# A table of defect formation energy and gap between filled and empty levels for point defects in crystals that contain selenium

The table lists the calculated defect formation energy and gap between filled and empty levels of 13 point defects in crystals that contain selenium, obtained at the PBE+D3(BJ) level with Quantum ESPRESSO.

| crystal | crystal structure | defect | defect formation energy (eV) | gap between filled and empty levels (eV) |
|---|---|---|---|---|
| SnSe2 | CdI2 type | Se vacancy, −1% biaxial strain in the (0001) plane, cell of 26 atoms | 1.30 | 0.000 |
| BiSb5Te6Se3 | Cm | Se-on-Sb antisite (site 1 of 5), cell of 30 atoms | 1.02 | 0.000 |
| InSe | P-6m2 | In interstitial, +2% biaxial strain in the (0001) plane, cell of 33 atoms | 2.45 | 0.000 |
| BiSeI | Pnma | I-on-Se antisite, cell of 24 atoms | 0.64 | 0.000 |
| Ga8Se7S | P1 | Ga vacancy (site 1 of 8), cell of 31 atoms | 2.24 | 0.000 |
| GaIn3Se4 | P3m1 | F interstitial, cell of 33 atoms | −2.54 | 0.000 |
| Sb2Te2Se | R3m | Se vacancy, cell of 34 atoms | 1.71 | 0.034 |
| GaInTeSe | P3m1 | Se vacancy (next to 3 Ga), cell of 31 atoms | 2.65 | 0.091 |
| BiSb3Te3Se3 | R3m | Te interstitial, cell of 31 atoms | 1.94 | 0.110 |
| GaInSe2 | P6_3mc | Ga-on-In antisite, cell of 32 atoms | −0.22 | 0.407 |
| Ga3InSe3S | P3m1 | Se-on-S antisite, cell of 32 atoms | 0.23 | 0.711 |
| Al4SeS3 | P3m1 | S vacancy (site 2 of 3), cell of 31 atoms | 3.84 | 0.874 |
| SiSe2 | P2_1/c | Si vacancy (site 2 of 2), cell of 23 atoms | 1.94 | 1.752 |

Among these crystals, the S vacancy in Al4SeS3 had the highest defect formation energy, at 3.84 eV, and the F interstitial in GaIn3Se4 the lowest, at −2.54 eV. The defect formation energies did not follow the gaps between filled and empty levels in any evident way. Averaged over the 5 crystals that contain gallium, the defect formation energy came to 0.47 eV. For the others it was 1.85 eV.

All defects were treated as neutral. Their energies assumed that atoms were exchanged with the pure elements.